The table below lists the lattice parameter c, maximum zone-centre phonon frequency without LO shift and minimum optical phonon frequency of 7 crystals of space group P-62m that contain fluorine, all calculated with PBEsol in the unnamed plane-wave code.

| crystal | c (Å) | max. phonon at Γ, no LO shift (cm⁻¹) | min. optical phonon at Γ (cm⁻¹) |
|---|---|---|---|
| CaF2 | 3.482 | 424 | 72 |
| SrF2 | 3.691 | 386 | 58 |
| ThK2F6 | 3.799 | 442 | 59 |
| ThNa2F6 | 3.800 | 455 | −50 |
| ThRb2F6 | 3.816 | 439 | 46 |
| ThCs2F6 | 3.846 | 438 | 38 |
| BaF2 | 3.940 | 346 | 43 |

A smaller lattice parameter c is usually found in the crystals with a higher minimum optical phonon frequency, although not in every case. An example that breaks the trend is BaF2, which has a higher minimum optical phonon frequency than ThNa2F6 (43 cm⁻¹ and −50 cm⁻¹) but a lattice parameter c that is larger (3.940 Å and 3.800 Å). Among these crystals, CaF2 has the smallest lattice parameter c, 3.482 Å, while BaF2 has the largest lattice parameter c, 3.940 Å. Moving one element down its group gives the series CaF2 3.482 Å, SrF2 3.691 Å, BaF2 3.940 Å, and the lattice parameter c increases at every step.

The table lists negative numbers for imaginary phonon frequencies, following the usual convention. A structure with such a frequency is not stable in this form.